# Calculated elastic constant C13, elastic constant C44 and lattice parameter a of crystals of space group I-4 that contain nitrogen

Here we consider 8 crystals of space group I-4 that contain nitrogen and report their elastic constant C13, elastic constant C44 and lattice parameter a, which were calculated at the PET-OMat-S+D3(BJ) level with UPET.

| crystal | C13 (GPa) | C44 (GPa) | a (Å) |
|---|---|---|---|
| Si5CN8 | 177.7 | 227 | 6.38 |
| TiSi5N8 | 186.5 | 151 | 6.56 |
| Mg2SiSnN4 | 126.4 | 121 | 4.70 |
| HfSi5N8 | 181.9 | 120 | 6.66 |
| ZrSi5N8 | 180.3 | 115 | 6.67 |
| YAlGa2N4 | 134.6 | 80 | 4.70 |
| YGa2InN4 | 121.2 | 75 | 4.88 |
| YScGa2N4 | 127.6 | 74 | 4.84 |

- On the whole, the elastic constant C13 is higher where the lattice parameter a is larger, although the trend is not strict.
- Not every pair follows this pattern. Although YGa2InN4 has a larger lattice parameter a than YAlGa2N4, 4.88 Å versus 4.70 Å, its elastic constant C13 of 121.2 GPa is lower than that of YAlGa2N4, which is 134.6 GPa.
- When one element is replaced by the next down its group of the periodic table, the lattice parameter a does not change in one direction throughout: TiSi5N8 6.56 Å, ZrSi5N8 6.67 Å, HfSi5N8 6.66 Å.